Calculation record: mean nearest-neighbour distance and minimum optical phonon frequency of crystals that contain tin

The following table holds the mean nearest-neighbour distance and minimum optical phonon frequency of 12 crystals that contain tin. The values come from calculations in VASP 6.6.1 with optB86b-vdW. The mean atomic mass is taken from the formula, not calculated.

| crystal | structure | mean atomic mass (u) | mean nearest-neighbour distance (Å) | min. optical phonon at Γ (cm⁻¹) |
|---|---|---|---|---|
| NiAu2Sn | P4/mmm | 143 | 2.84 | 21.46 |
| NiPt2Sn | P4/mmm | 142 | 2.78 | 73.01 |
| Re3SnC | Pm-3m | 138 | 2.25 | −124.60 |
| In2Sn | antifluorite | 116 | 3.11 | 88.72 |
| NiCuPdSn | Pmmm | 87 | 2.67 | 106.97 |
| Co2NiSn | P4/mmm | 74 | 2.61 | 105.86 |
| SnO | P4/nmm | 67 | 2.24 | 111.97 |
| Mg2Sn | antifluorite | 56 | 2.94 | 188.57 |
| SiSn3C4 | P-43m | 54 | 2.03 | 136.53 |
| Ca3SnO | Pm-3m | 51 | 2.60 | 115.24 |
| TiSnS4 | P-3m1 | 49 | 2.51 | 27.07 |
| Li2Sn | antifluorite | 44 | 2.84 | 274.74 |

The minimum optical phonon frequency and the mean atomic mass tend to move in opposite directions: where the minimum optical phonon frequency is higher, the mean atomic mass is mostly lower. Compared with TiSnS4, NiCuPdSn has a higher minimum optical phonon frequency (106.97 cm⁻¹ against 27.07 cm⁻¹) but a mean atomic mass that is higher (87 u against 49 u). This pair runs against the tendency. In the table, the minimum optical phonon frequency of Li2Sn (274.74 cm⁻¹) is the highest, and that of Re3SnC (−124.60 cm⁻¹) the lowest. The table lists phonon frequencies, with imaginary frequencies entered as negative numbers. Any negative entry means the structure is not stable in this arrangement.